Crystals of space group Cmcm that contain germanium: lattice parameter c, volume per atom and density

The following table contains the lattice parameter c, volume per atom and density of 7 crystals of space group Cmcm that contain germanium. None of the values are measured. They were obtained from calculations with PBE in SIESTA.

```
crystal   c (Å)  volume per atom (Å³)  density (g/cm³)
BaGe     4.3830                  34.0              5.1
CaGe     4.0522                  25.3              3.7
ZnIn2Ge  5.7141                  23.2              6.6
Na2ZnGe  5.4602                  23.1              3.3
ScGe     3.8025                  19.5              5.0
Mg2ZnGe  5.4731                  19.1              4.1
Li2ZnGe  5.0259                  16.6              3.8
```

Of all the entries, ScGe shows the smallest lattice parameter c and ZnIn2Ge the largest, with values of 3.8025 Å and 5.7141 Å respectively. In this table, the lattice parameter c and the volume per atom show no clear relation to each other. The mean lattice parameter c is 5.4183 Å among the 4 crystals that contain zinc and 4.0792 Å among those that do not.